Listed here are 10 point defects in crystals that contain sulfur together with their substitution energy and maximum gap near the Fermi level, each obtained from an r2SCAN+rVV10 calculation in VASP.

| crystal | crystal structure | defect | substitution energy (eV) | max. gap near the Fermi level (eV) |
|---|---|---|---|---|
| HfS2 | CdI2 type | Ir-doped, cell of 27 atoms | 5.395 | 1.340 |
| WSeS | P-6m2 | Sb-doped, cell of 24 atoms | 2.745 | 0.936 |
| Ga2SeS | P-6m2 | Bi-doped, cell of 32 atoms | 2.875 | 1.378 |
| MoS2 | P6_3/mmc | Ga-doped, cell of 24 atoms | 4.875 | 0.604 |
| ZnPbS2 | R3m | F-doped, cell of 28 atoms | −0.856 | 1.143 |
| PdGeS3 | C2/m | Ga-doped, cell of 30 atoms | 0.012 | 1.174 |
| Sb2S3 | Pnma | Au-doped, cell of 40 atoms | 1.848 | 0.549 |
| Ge8Se7S | Pm | I-doped, cell of 32 atoms | 1.067 | 0.977 |
| SnS2 | CdI2 type | Co-doped, cell of 27 atoms | 1.289 | 1.443 |
| ZrHf2Se4S2 | P3m1 | Sc-doped, cell of 36 atoms | 0.398 | 0.504 |

For the crystals listed, the maximum gap near the Fermi level and the substitution energy appear to be unrelated in any clear way. Ir-doped HfS2 shows the highest substitution energy in the table (5.395 eV), while the lowest belongs to F-doped ZnPbS2 (−0.856 eV). The defects are neutral, and their energies are given for atoms exchanged with the pure elements.